The following table collects calculated Fermi velocities for 10 crystals that contain cobalt. We obtain them with PBEsol in GPAW. The calculations do not produce the mean atomic mass. It follows from the formula.

| crystal | structure | mean Fermi velocity (×10⁵ m/s) | mean atomic mass (u) |
|---|---|---|---|
| Co2Cu | CdI2 type | 3.63 | 60.5 |
| In2CoCu | Heusler | 5.34 | 88.0 |
| CoB | Cmcm | 3.22 | 34.9 |
| Hf2MnCo | P4/mmm | 2.71 | 117.7 |
| MnCoNi | I4mm | 1.79 | 57.5 |
| AlCoNiRe | P4mm | 2.67 | 82.7 |
| TiZn2Co | Heusler | 3.58 | 59.4 |
| MnCo | R-3m | 3.23 | 56.9 |
| BeCo2Si | Heusler | 3.30 | 38.7 |
| V2CoAu | P4/mmm | 2.37 | 89.4 |

The lowest Fermi velocity belongs to MnCoNi (1.79 ×10⁵ m/s), the highest Fermi velocity to In2CoCu (5.34 ×10⁵ m/s). We find no clear pattern between the Fermi velocity and the mean atomic mass in these crystals. With 2.71 ×10⁵ m/s and 2.67 ×10⁵ m/s, Hf2MnCo and AlCoNiRe almost match in Fermi velocity, yet they reach a mean atomic mass of 117.7 u and 82.7 u. Crystals that contain manganese, 3 in this table, reach a mean Fermi velocity of 2.58 ×10⁵ m/s, while the others average 3.44 ×10⁵ m/s.